**Lattice parameter c, formation energy, density of states at the Fermi level and mean nearest-neighbour distance of crystals of space group P-62m that contain boron**

This table covers 6 crystals of space group P-62m that contain boron. It shows lattice parameter c, formation energy, density of states at the Fermi level and mean nearest-neighbour distance. Each value is an r2SCAN result from the unnamed code.

```json
[
  {"crystal": "Ga2Ni6B", "c (Å)": 2.7359, "formation energy (eV/atom)": -0.2928, "DOS at the Fermi level (states/eV per atom)": 0.62, "mean nearest-neighbour distance (Å)": 2.24},
  {"crystal": "Ni6Pb2B", "c (Å)": 3.1758, "formation energy (eV/atom)": 0.0758, "DOS at the Fermi level (states/eV per atom)": 0.49, "mean nearest-neighbour distance (Å)": 2.25},
  {"crystal": "Ni6Sn2B", "c (Å)": 3.0582, "formation energy (eV/atom)": -0.1286, "DOS at the Fermi level (states/eV per atom)": 0.46, "mean nearest-neighbour distance (Å)": 2.26},
  {"crystal": "Ti6Si2B", "c (Å)": 3.3028, "formation energy (eV/atom)": -0.7055, "DOS at the Fermi level (states/eV per atom)": 0.52, "mean nearest-neighbour distance (Å)": 2.50},
  {"crystal": "Ta6Si2B", "c (Å)": 3.3534, "formation energy (eV/atom)": -0.4850, "DOS at the Fermi level (states/eV per atom)": 0.89, "mean nearest-neighbour distance (Å)": 2.54},
  {"crystal": "Mg6Si2B", "c (Å)": 3.7136, "formation energy (eV/atom)": 0.0301, "DOS at the Fermi level (states/eV per atom)": 0.17, "mean nearest-neighbour distance (Å)": 2.63}
]
```

There is a tendency here. Crystals with a larger lattice parameter c mostly show a larger mean nearest-neighbour distance too. Take Ni6Pb2B and Ni6Sn2B. Ni6Pb2B has the larger lattice parameter c, 3.1758 Å against 3.0582 Å. But its mean nearest-neighbour distance is smaller, 2.25 Å against 2.26 Å. At the top of the range is Mg6Si2B, with the largest mean nearest-neighbour distance: 2.63 Å. At the bottom is Ga2Ni6B, with 2.24 Å.